The table lists density, mean nearest-neighbour distance and formation energy for 12 crystals of space group Pm, calculated with WC in SIESTA. Unlike the other columns, the mean atomic mass comes from the formula alone.

```
crystal     density (g/cm³)  mean nearest-neighbour distance (Å)  mean atomic mass (u)  formation energy (eV/atom)
Al4AsP3               2.686                               2.3875                  34.5                      -0.567
Al2Ga2AsP3            3.526                               2.3843                  45.2                      -0.458
Sr6Ca3La5             3.843                               3.7087                  95.8                       0.093
AlGa2BP2N2            4.070                               1.8699                  33.4                      -0.484
Ga4AsP3               4.394                               2.3784                  55.8                      -0.365
Si7Sn9                4.651                               2.5429                  79.1                       0.163
Zr3Ti5Si8             4.862                               2.5191                  46.1                      -0.883
In4AsP3               4.925                               2.5669                  78.4                      -0.185
NiPdSiGe              7.845                               2.3664                  66.5                      -0.443
Zr2TiPb3O9            7.940                               2.0820                  66.4                      -2.570
Pd4Si3Ge              7.998                               2.4644                  72.8                      -0.557
TaWTe3Se              9.390                               2.7222                 137.8                      -0.250
```

Of the crystals listed, Sr6Ca3La5 has the largest mean nearest-neighbour distance (3.7087 Å) and AlGa2BP2N2 the smallest mean nearest-neighbour distance (1.8699 Å). In most cases, the mean atomic mass increases as the mean nearest-neighbour distance does. The trend does not hold for Al4AsP3 and Zr2TiPb3O9. With 2.3875 Å against 2.0820 Å, the mean nearest-neighbour distance of Al4AsP3 is larger, while its mean atomic mass, 34.5 u against 66.4 u, is lower. These results say nothing about whether each crystal can be made, and some of them exist only as calculated structures.